### Computed work function and density of states near the Fermi level of selected films with (100) faces

For 10 films with (100) faces, the work function and density of states near the Fermi level were calculated with GPAW at the PBEsol level. The results are given in the table. The geometries used were obtained from a preceding relaxation with r2SCAN.

\begin{tabular}{lrrrr}
\hline
crystal & crystal structure & film & work function (eV) & DOS within 0.2 eV of the Fermi level (states/eV per atom) \\
\hline
Ti2Mo3(100) & C2/m & 12.7 Å & 3.5 & 1.161 \\
TiAu4(100) & I4/m & 6.5 Å & 5.0 & 0.729 \\
CaPd2Ge2(100) & I4/mmm & 4.3 Å & 4.1 & 0.700 \\
WMoC(100) & Pca2\_1 & 6.0 Å & 4.4 & 0.683 \\
InSnBi(100) & I4mm & 3.6 Å & 3.9 & 0.595 \\
Pt2SiGe(100) & Pmn2\_1 & 3.6 Å & 4.8 & 0.583 \\
RuSn2(100) & I4/mcm & 6.4 Å & 4.0 & 0.414 \\
KHg2(100) & Imma & 7.6 Å & 3.1 & 0.408 \\
Cd2TeSe(100) & P4/nmm & 6.3 Å & 4.9 & 0.380 \\
PtGe(100) & Pnma & 11.5 Å & 4.9 & 0.340 \\
\hline
\end{tabular}

The extremes of the density of states near the Fermi level are given by Ti2Mo3(100) with 1.161 states/eV per atom at the upper end and by PtGe(100) with 0.340 states/eV per atom at the lower end. For the crystals listed, the density of states near the Fermi level does not follow the work function in any evident way.